Listed here are 20 films with (100) faces with their electron affinity, ionisation energy, minimum direct gap and surface energy. I obtained every value from r2SCAN calculations run in GPAW 26.7.0.

```
crystal          crystal structure    film  electron affinity (eV)  ionisation energy (eV)  minimum direct gap (eV)  surface energy (J/m²)
In3As2P(100)                 I-4m2   4.3 Å                     3.5                    5.33                      1.8                  0.507
Al5AsP4(100)                  Imm2   7.8 Å                     4.2                    5.95                      1.8                  0.986
BPS4(100)                      I-4  13.2 Å                     3.4                    5.80                      2.6                  0.630
Pb2SeS(100)                 P4/nmm   4.3 Å                     3.1                    4.99                      2.0                  0.206
AlIn2SbAs2(100)               Imm2   4.3 Å                     3.7                    5.33                      1.6                  0.479
CdHgS2(100)                 Pca2_1   7.2 Å                     4.4                    6.04                      1.7                  0.294
HfTiO4(100)                  I-4m2   7.8 Å                     3.7                    7.13                      3.8                  0.851
InHO2(100)                  Pmn2_1  10.0 Å                     4.5                    6.72                      2.2                  1.361
Mg4ZnO5(100)                  C2/m   8.6 Å                     3.9                    4.47                      0.5                  3.317
CsCSN(100)                    Pnma   7.9 Å                     0.9                    5.68                      4.8                  0.129
Ga3Sb2As(100)                I-4m2   6.3 Å                     4.6                    4.85                      0.5                  0.624
Mg4HgTe5(100)                  I-4   5.1 Å                     3.5                    5.86                      2.4                  0.494
Al2PN(100)                   P-4m2   8.9 Å                     3.9                    4.91                      1.6                  1.050
GaTlTe2(100)                I4/mcm   8.4 Å                     4.6                    5.66                      1.2                  0.182
LiC(100)                      Immm   9.1 Å                     2.5                    6.24                      3.8                  0.563
SiO2(100)                   rutile  10.5 Å                     3.3                    9.01                      5.7                  1.311
AlGa2Sb3(100)                 Imm2   8.7 Å                     3.9                    4.89                      1.0                  0.592
Al2O3(100)                    C2/m  22.9 Å                     1.8                    7.08                      5.5                  0.784
HfO2(100)                 P4_2/nmc   8.8 Å                     1.6                    5.33                      3.8                  1.748
TlS(100)                    I4/mcm  11.5 Å                     4.6                    5.90                      1.4                  0.207
```

Where the electron affinity is larger, the minimum direct gap tends to be smaller. The tendency does not hold for InHO2(100) and AlIn2SbAs2(100). Although InHO2(100) has the larger electron affinity, 4.5 eV compared with 3.7 eV, its minimum direct gap of 2.2 eV is larger than the 1.6 eV of AlIn2SbAs2(100). I find a mean minimum direct gap of 0.9 eV for the 3 crystals that contain gallium and of 2.8 eV for the remainder.